# A comparison of change in volume per atom, substitution energy and distance to the site's neighbours across ruthenium-doped crystals

Listed below are 8 ruthenium-doped crystals, each with its change in volume per atom, substitution energy and distance to the site's neighbours, all calculated with PET-OMat-S as implemented in UPET.

\begin{tabular}{lrrrrr}
\hline
crystal & crystal structure & defect & change in volume (\%) & substitution energy (eV) & mean distance to neighbours (Å) \\
\hline
IrO2 & P4\_2/mnm & Ru-doped, cell of 24 atoms & -0.4 & -0.9 & 1.9897 \\
LaCu2Ge2 & I4/mmm & Ru-doped, cell of 25 atoms & 0.6 & 0.2 & 2.4601 \\
CoRh & WC type & Ru-doped, cell of 36 atoms & 0.5 & 0.3 & 2.6432 \\
PaIr3 & P4/mmm & Ru-doped, +2.4\% biaxial strain in the (001) plane, cell of 32 atoms & 0.0 & 0.6 & 2.8951 \\
ThGaIr & P-62m & Ru-doped, cell of 27 atoms & -0.3 & 0.9 & 2.9279 \\
MoN & P6\_3mc & Ru-doped, cell of 32 atoms & -0.3 & 2.1 & 2.1862 \\
TaNb2N3 & P-6m2 & Ru-doped, cell of 24 atoms & -0.2 & 3.5 & 2.3256 \\
LaNbO4 & I4\_1/a & Ru-doped, cell of 48 atoms & -0.2 & 7.0 & 1.8445 \\
\hline
\end{tabular}

Comparing the substitution energy with the distance to the site's neighbours across the table reveals no consistent pattern. Separating out the 3 crystals that contain iridium gives a mean substitution energy of 0.2 eV for this group and 2.6 eV for the others. The substitution energy is highest for Ru-doped LaNbO4, at 7.0 eV, and lowest for Ru-doped IrO2, at -0.9 eV. The energies quoted refer to neutral defects and to exchange of atoms with the pure elements.